Computed density of states near the Fermi level, change in volume per atom and substitution energy across zinc-doped crystals

The table lists density of states near the Fermi level, change in volume per atom and substitution energy for 14 zinc-doped crystals, all calculated with PBEsol in VASP 6.6.1.

| crystal | crystal structure | defect | DOS within 0.4 eV of the Fermi level (states/eV per atom) | change in volume (%) | substitution energy (eV) |
|---|---|---|---|---|---|
| CoNi3Si8 | Pm-3m | Zn-doped, cell of 24 atoms | 0.278 | 3.423 | 3.21 |
| Al2In2PN3 | Pmm2 | Zn-doped, cell of 32 atoms | 0.092 | −0.096 | 1.26 |
| Ru4AsP | P4mm | Zn-doped, cell of 24 atoms | 0.968 | −0.500 | 1.14 |
| Ni4Pd3SiGe4 | I4mm | Zn-doped, cell of 24 atoms | 0.457 | 0.778 | 0.79 |
| HgPtSn | half-Heusler | Zn-doped, cell of 24 atoms | 0.392 | 0.303 | 0.58 |
| SrAl2Si2 | P-3m1 | Zn-doped, cell of 30 atoms | 0.186 | −0.101 | 0.45 |
| Mg2TaPt3 | P4/mmm | Zn-doped, cell of 24 atoms | 0.415 | −0.872 | 0.38 |
| Hf2GaSb3 | P-4m2 | Zn-doped, cell of 24 atoms | 0.392 | −0.115 | 0.35 |
| CaMg3 | Fm-3m | Zn-doped, cell of 32 atoms | 0.520 | −1.700 | 0.25 |
| Nb3In | Pm-3n | Zn-doped, cell of 32 atoms | 1.293 | −0.999 | 0.18 |
| Ta3Al5 | P4/mmm | Zn-doped, cell of 32 atoms | 0.409 | −0.272 | 0.04 |
| Ti2Ag | I4/mmm | Zn-doped, cell of 27 atoms | 0.804 | −0.568 | −0.19 |
| Ni | fcc | Zn-doped, cell of 27 atoms | 1.472 | 0.703 | −0.45 |
| Pt | fcc | Zn-doped, cell of 27 atoms | 1.334 | −0.461 | −1.43 |

Range of substitution energy: from −1.43 eV for Zn-doped Pt up to 3.21 eV for Zn-doped CoNi3Si8. On the whole, crystals with a higher substitution energy have a lower density of states near the Fermi level, though not without exception.

Against the trend, Zn-doped Ru4AsP has a density of states near the Fermi level of 0.968 states/eV per atom, higher than the 0.392 states/eV per atom of Zn-doped Hf2GaSb3, even though its substitution energy of 1.14 eV is higher than the 0.35 eV of Zn-doped Hf2GaSb3. The 3 crystals that contain silicon have a mean substitution energy of 1.48 eV, the others one of 0.19 eV.

Neutral defects only, with energies taken relative to the pure elements as the source and sink of atoms.